# Ionisation energy, mean nearest-neighbour distance and electron affinity of sheets that contain selenium: calculated values

The ionisation energy, mean nearest-neighbour distance and electron affinity of 8 sheets that contain selenium have been calculated with r2SCAN+rVV10, using VASP. The results are collected in the following table.

| crystal | form | ionisation energy (eV) | mean nearest-neighbour distance (Å) | electron affinity (eV) |
|---|---|---|---|---|
| Pb2TeSe | single layer | 4.494 | 2.94 | 3.3 |
| Sn2TeSe | 2 layers | 4.529 | 2.80 | 3.5 |
| PbSe | 3 layers | 4.567 | 2.81 | 3.2 |
| SnSe | 3 layers | 4.647 | 2.73 | 3.6 |
| GeSe | 3 layers | 4.949 | 2.55 | 3.6 |
| HfTeSe | single layer | 4.979 | 2.74 | 4.7 |
| Ge2Bi2Se5 | 2 layers | 5.484 | 2.83 | 4.8 |
| HfSe2 | 4 layers | 5.888 | 2.67 | 5.0 |

Where the ionisation energy is higher, the electron affinity is mostly larger too. An exception is found in PbSe and Pb2TeSe: the ionisation energy of PbSe is higher (4.567 eV against 4.494 eV), yet its electron affinity is smaller (3.2 eV against 3.3 eV). The largest electron affinity in the table is found for HfSe2 (5.0 eV), the smallest for PbSe (3.2 eV).